Computed mean nearest-neighbour distance and density of crystals of space group C2/m

This table lists the mean nearest-neighbour distance and density of 15 crystals of space group C2/m, as calculated with PET-MAD-S 1.6 in UPET 0.3.1. No calculation is involved in the mean atomic mass, which is taken from the formula.

```
crystal,mean nearest-neighbour distance (Å),mean atomic mass (u),density (g/cm³)
MgSiO3,1.70,20.1,3.348
ZrSiO4,1.75,30.6,4.168
Y2Si2O7,1.74,31.5,4.005
ZrHfSi2Ge4O16,1.86,36.3,6.204
Al2Ni,2.48,37.6,4.686
Sr4NbAlO8,2.11,42.7,5.197
NaY2ScS4,2.69,46.7,3.792
NbMo2Si6,2.61,50.4,6.114
YSc2In3N6,2.27,50.6,6.734
Al5Cu3Ru2,2.50,52.8,6.748
Sb4N3F3,2.19,58.6,6.224
WPb2O5,1.98,84.8,7.999
KAg3Se2,2.75,86.8,5.941
Au2P3,2.27,97.4,8.454
WMo2,2.74,125.2,13.099
```

The largest mean nearest-neighbour distance in the table belongs to KAg3Se2 (2.75 Å), the smallest to MgSiO3 (1.70 Å). Mean atomic mass and mean nearest-neighbour distance tend to rise together here: a larger mean nearest-neighbour distance mostly comes with a higher mean atomic mass. Al2Ni and WPb2O5 go against this tendency. The mean nearest-neighbour distance of Al2Ni is larger (2.48 Å against 1.98 Å), but its mean atomic mass is lower (37.6 u against 84.8 u).